Below are elastic constant C13, mean nearest-neighbour distance and bulk modulus for 10 crystals of space group P3m1. All numbers come from SevenNet-l3i5 calculations run in SevenNet 0.13.0.

| crystal | C13 (GPa) | mean nearest-neighbour distance (Å) | bulk modulus (GPa) |
|---|---|---|---|
| TaWC | 185 | 2.142 | 220.3 |
| Ti3Mo3Si2C4 | 173 | 2.206 | 213.9 |
| TiMoC | 168 | 2.103 | 204.3 |
| Al7Co4Rh3 | 119 | 2.475 | 146.8 |
| Si7PbC8 | 99 | 1.918 | 197.8 |
| SiGe | 49 | 2.416 | 78.3 |
| SiSn | 41 | 2.575 | 56.6 |
| Ga3SbAs2 | 31 | 2.512 | 52.4 |
| Mg2HgTe2Se | 22 | 2.733 | 35.4 |
| ZnHgAsBr | 8 | 2.595 | 16.1 |

- The mean nearest-neighbour distance ranges from 1.918 Å for Si7PbC8 to 2.733 Å for Mg2HgTe2Se.
- Sorting by mean nearest-neighbour distance puts the crystals roughly, but not strictly, in order of falling bulk modulus.
- Compare TaWC with Si7PbC8. The mean nearest-neighbour distance of TaWC is 2.142 Å, that of Si7PbC8 1.918 Å, and yet the bulk modulus of TaWC (220.3 GPa) is higher than that of Si7PbC8 (197.8 GPa).